Table of density and maximum atomic spin moment for crystals of space group Immm

Listed are 9 crystals of space group Immm with their density and maximum atomic spin moment, as calculated with PBEsol in GPAW 26.7.0.

| crystal | density (g/cm³) | max. spin moment of an atom (μB) |
|---|---|---|
| MnCo5NiPt | 11.1 | 2.76 |
| BaY2MnO5 | 6.1 | 3.70 |
| Ti3VO8 | 4.4 | 0.83 |
| ScCrF5 | 3.2 | 3.47 |
| CrGe2Se3 | 6.0 | 3.34 |
| ScMn2S3 | 4.2 | 3.91 |
| Ni3Pd2 | 10.5 | 0.79 |
| AlNiF5 | 3.8 | 1.73 |
| Al4Mo | 3.8 | 0.34 |

ScMn2S3 has the largest maximum atomic spin moment in the table, at 3.91 μB, and Al4Mo the smallest, at 0.34 μB. Maximum atomic spin moment and density are not clearly related in these crystals. The 3 crystals that contain manganese have a mean maximum atomic spin moment of 3.46 μB, the others one of 1.75 μB.